### Computed band gaps across crystals that contain indium

For 17 crystals that contain indium, the band gaps were calculated with PBEsol0 using VASP, and the table gives the results. All calculations use structures previously relaxed with PBE. No calculation enters the mean atomic mass, which the formula alone fixes.

| crystal | band gap (eV) | mean atomic mass (u) |
|---|---|---|
| YIn2N3 (P-3m1) | 2.383 | 60.09 |
| ScAlInN3 (Cm) | 3.535 | 38.13 |
| ScInN2 (P4/mmm) | 2.049 | 46.95 |
| Al3GaIn2P6 (P3m1) | 2.578 | 47.18 |
| ScInO3 (R32) | 4.979 | 41.55 |
| AlIn3N4 (Pmmm) | 1.933 | 53.43 |
| In2CdTe4 (I-4) | 2.030 | 121.78 |
| In2Si2O7 (C2/m) | 5.135 | 36.16 |
| InAs (zinc blende) | 0.704 | 94.87 |
| Ga3InAs3N (Pmm2) | 0.597 | 70.35 |
| VInSi2O8 (I-4m2) | 3.110 | 29.16 |
| Sc4InN5 (I4/mmm) | 1.908 | 36.47 |
| YScInN3 (I4mm) | 2.402 | 48.45 |
| InN (wurtzite) | 1.170 | 64.41 |
| Sc3InN4 (Pmmm) | 2.477 | 38.21 |
| Al4In2Sb4AsP (P3m1) | 0.747 | 77.54 |
| Ga4In2As3P3 (Cm) | 1.901 | 68.85 |

Crystals with a larger band gap mostly have a lower mean atomic mass. Al3GaIn2P6 and Sc4InN5 run against this tendency: Al3GaIn2P6 has the larger band gap (2.578 eV against 1.908 eV), yet its mean atomic mass is higher, 47.18 u against 36.47 u. Of all entries, In2Si2O7 reaches the largest band gap (5.135 eV) and Ga3InAs3N the smallest (0.597 eV). ScInN2 and In2CdTe4 match closely in band gap (2.049 eV, 2.030 eV) yet not in mean atomic mass (46.95 u, 121.78 u).